### Computed mean nearest-neighbour distance and density for a set of crystals of space group P2_1

Here we look at 9 crystals of space group P2_1. For each of them the table gives the mean nearest-neighbour distance and density, calculated with SevenNet-l3i5+D3(BJ) in SevenNet 0.13.0.

```
crystal    mean nearest-neighbour distance (Å)  density (g/cm³)
CrI2                                     2.783            5.420
Co2SiGe                                  2.327            8.039
BaSrSn2O4                                2.221            5.855
ZrHfO4                                   2.091            7.878
ZrTiO4                                   2.003            5.220
HfTiO4                                   1.972            7.881
H6SeC8                                   1.218            1.855
H6C8S                                    1.207            1.423
H6C8O                                    1.181            1.336
```

Crystals with a larger mean nearest-neighbour distance tend to have a higher density as well. CrI2 and HfTiO4 are one example that goes against this tendency. CrI2 has the larger mean nearest-neighbour distance (2.783 Å against 1.972 Å), but its density is lower: 5.420 g/cm³ against 7.881 g/cm³. The 3 crystals that contain carbon have a mean density of 1.538 g/cm³, while the others average 6.716 g/cm³. The density of Co2SiGe, 8.039 g/cm³, is the highest in the table, while that of H6C8O, 1.336 g/cm³, is the lowest.